We consider 16 crystals of space group P4/mmm that contain cobalt. Their degree of spin polarisation near the Fermi level and mean nearest-neighbour distance were calculated at the PBEsol level with Quantum ESPRESSO and are listed in the table.

| crystal | degree of spin polarisation (%) | mean nearest-neighbour distance (Å) |
|---|---|---|
| ZnCo2Sn | 11 | 2.5476 |
| Fe2Co4GePb | 38 | 2.4724 |
| Fe3Co2Pd | 56 | 2.4543 |
| Al2CoRh | 15 | 2.5176 |
| Sr2TiCoO6 | 88 | 2.0461 |
| Fe2CoNi5 | 53 | 2.4500 |
| Co3Cu | 72 | 2.4382 |
| MnCoNi6 | 61 | 2.4484 |
| Fe3Co2Ni | 72 | 2.4213 |
| LiCoO2 | 59 | 1.8721 |
| Sr2VCoO6 | 57 | 2.0248 |
| Co2IrMo | 10 | 2.5782 |
| FeCo7 | 70 | 2.4476 |
| La2CoGeO6 | 70 | 2.0275 |
| MgCoPb2O4 | 26 | 2.0595 |
| TiAlCo2 | 18 | 2.4939 |

A larger mean nearest-neighbour distance is mostly accompanied by a lower degree of spin polarisation near the Fermi level in this set, though not in every case. Compared with Sr2VCoO6, Co3Cu has a larger mean nearest-neighbour distance (2.4382 Å versus 2.0248 Å) but a degree of spin polarisation near the Fermi level that is higher (72 % versus 57 %), contrary to the general tendency. A further exception is found for Fe3Co2Ni and LiCoO2: Fe3Co2Ni has the larger mean nearest-neighbour distance (2.4213 Å against 1.8721 Å), yet its degree of spin polarisation near the Fermi level of 72 % is higher than the value of 59 % for LiCoO2. With almost equal mean nearest-neighbour distances (2.4724 Å for Fe2Co4GePb, 2.4476 Å for FeCo7), the two crystals still differ distinctly in degree of spin polarisation near the Fermi level: 38 % against 70 %. Among these crystals, Co2IrMo has the largest mean nearest-neighbour distance, 2.5782 Å, and LiCoO2 the smallest, 1.8721 Å.